The table below lists the mean nearest-neighbour distance and density of states near the Fermi level of 11 crystals of three elements, all calculated with PBEsol in CP2K.

```
crystal,structure,mean nearest-neighbour distance (Å),DOS within 0.2 eV of the Fermi level (states/eV per atom)
ScTiPt2,Amm2,2.66,0.84
Mn2CoPd,P4/mmm,2.53,0.49
TaVN2,P-6m2,2.11,0.10
CaCo2As2,I4/mmm,2.48,0.54
CaPd2Ge2,I4/mmm,2.67,0.52
VAlNi2,Heusler,2.49,0.97
Ca2CdPd2,Immm,2.82,0.41
AlWSe4,Cmmm,2.49,0.70
TaNbAl2,I4/mmm,2.81,0.41
SiSn2C,Cm,2.21,0.20
NbAlRu2,P4/mmm,2.66,0.30
```

Density of states near the Fermi level and mean nearest-neighbour distance don't follow each other in any obvious way here. Ca2CdPd2 has the largest mean nearest-neighbour distance in the table at 2.82 Å, and TaVN2 the smallest at 2.11 Å.